Table of distance to the site's neighbours, change in volume per atom and density of states near the Fermi level for point defects in crystals that contain silicon

This entry collects the distance to the site's neighbours, change in volume per atom and density of states near the Fermi level of 8 point defects in crystals that contain silicon. The values are results of r2SCAN calculations performed with GPAW.

```
crystal      crystal structure                      defect  mean distance to neighbours (Å)  change in volume (%)  DOS within 0.4 eV of the Fermi level (states/eV per atom)
NbSiC2                    P3m1                       25% N                            2.035                  -2.5                                                        0.3
WSiC2                     P3m1                    16.7% Sc                            2.142                   2.0                                                        0.3
TaSiC2                    P3m1                      25% In                            2.153                   2.1                                                        0.2
CaSi2                     R-3m  Al-doped, cell of 24 atoms                            2.470                   1.8                                                        0.2
Si7Ge                     R-3m  Mg-doped, cell of 32 atoms                            2.693                   2.1                                                        0.5
SiGeSn2                    R3m                      25% Sb                            2.772                   3.9                                                        0.2
W2Mo2Si5Ge3               Amm2                    16.7% Sn                            2.776                   2.8                                                        0.3
Ti2WMoSi4                 Pmm2                      25% Sb                            2.938                   9.1                                                        0.5
```

The change in volume per atom generally increases with the distance to the site's neighbours. Where the distance to the site's neighbours is larger, the change in volume per atom is for the most part larger too. The tendency does not hold for Al-doped CaSi2 and WSiC2 with 16.7% Sc. With a distance to the site's neighbours of 2.470 Å, Al-doped CaSi2 lies above WSiC2 with 16.7% Sc at 2.142 Å, yet the change in volume per atom of Al-doped CaSi2 is smaller, with 1.8 % against 2.0 %. The values of distance to the site's neighbours lie between 2.035 Å, found for NbSiC2 with 25% N, and 2.938 Å, found for Ti2WMoSi4 with 25% Sb. Averaged over the 3 crystals that contain carbon, the distance to the site's neighbours amounts to 2.110 Å. For the others, the average is 2.730 Å.